**Computed values for crystals that contain zirconium: density and mean nearest-neighbour distance**

For 10 crystals that contain zirconium I have put together the density and mean nearest-neighbour distance below. None of these numbers are measured. They come from r2SCAN+D3(BJ) calculations run in VASP. The mean atomic mass comes straight from the formula. It is not an output of the calculations.

| crystal | mean atomic mass (u) | density (g/cm³) | mean nearest-neighbour distance (Å) |
|---|---|---|---|
| ZrTe2 (R-3m) | 115.5 | 6.14 | 2.902 |
| ZrWSeS3 (P3m1) | 75.0 | 6.03 | 2.509 |
| ZrHf2Se4S2 (Cm) | 92.0 | 6.28 | 2.594 |
| ZrHf2Te2Se4 (C2/m) | 113.3 | 6.86 | 2.711 |
| ZrSe2 (P6_3/mmc) | 83.1 | 5.39 | 2.709 |
| Zr4HfPtS12 (C2/m) | 62.4 | 4.68 | 2.497 |
| Zr2Sn3Se10 (C2/m) | 88.6 | 5.61 | 2.691 |
| ZrPbBr6 (P312) | 97.2 | 4.60 | 2.686 |
| Zr3SnS8 (Cm) | 54.1 | 3.90 | 2.558 |
| ZrHfSe4 (C2/m) | 97.6 | 6.41 | 2.667 |

Which crystal has the largest mean nearest-neighbour distance? It is ZrTe2, at 2.902 Å. The smallest belongs to Zr4HfPtS12, at 2.497 Å. The mean nearest-neighbour distance and the mean atomic mass tend to rise together in this table. A crystal with a larger mean nearest-neighbour distance will most often have a higher mean atomic mass. A few may break the pattern. Here is a case that breaks the rule. ZrSe2 has a mean nearest-neighbour distance of 2.709 Å, ZrHfSe4 one of 2.667 Å. So the mean nearest-neighbour distance is larger for ZrSe2. Its mean atomic mass is 83.1 u, though, and that is lower than 97.6 u for ZrHfSe4. Compare ZrHf2Te2Se4 and ZrSe2. Their mean nearest-neighbour distance is nearly the same: 2.711 Å and 2.709 Å. Their mean atomic mass is clearly not: 113.3 u and 83.1 u.